**Crystals that contain vanadium: band gap on the k-point mesh and maximum atomic spin moment**

This table holds calculated band gap on the k-point mesh and maximum atomic spin moment for 18 crystals that contain vanadium. The method was r2SCAN, and the program was VASP. Relaxation of the structures was done earlier, with PBE+U. Gaps under 0.1 eV are given as zero.

| crystal | structure | gap on the k-point mesh (eV) | max. spin moment of an atom (μB) |
|---|---|---|---|
| V2BiO6 | P4_2/mnm | 0.0 | 0.78 |
| V3MnP4O16 | Pm | 0.0 | 4.42 |
| ScV3FeO8 | Cmc2_1 | 0.0 | 3.94 |
| KV4Cu3O12 | R-3 | 0.0 | 0.82 |
| V4AgO10 | Cm | 0.0 | 0.74 |
| Li3YV4O12 | P1 | 0.0 | 0.91 |
| LiV2O4 | Imma | 0.0 | 1.46 |
| Li2VFeF7 | Imm2 | 0.2 | 3.79 |
| NaCa3V4O12 | R-3 | 0.4 | 0.93 |
| Ta2VO6 | P4_2/mnm | 0.5 | 2.50 |
| V3MnHgO10 | C2/m | 0.6 | 2.72 |
| NaVSiO4 | Cmcm | 0.9 | 1.86 |
| CsLaVO4 | P4/nmm | 1.0 | 0.95 |
| LiVSi2O6 | C2/c | 1.1 | 1.84 |
| VAl2O4F | P3_2 | 1.3 | 1.88 |
| La3VO7 | Cmcm | 1.8 | 0.00 |
| KNbV2O8 | R-3 | 2.8 | 0.00 |
| SrV2P2O8 | R-3 | 2.9 | 2.46 |

The maximum atomic spin moment hardly separates Ta2VO6 (2.50 μB) from SrV2P2O8 (2.46 μB). Their band gaps on the k-point mesh, 0.5 eV and 2.9 eV, are clearly apart. Maximum atomic spin moment and band gap on the k-point mesh show no clear relation in this table.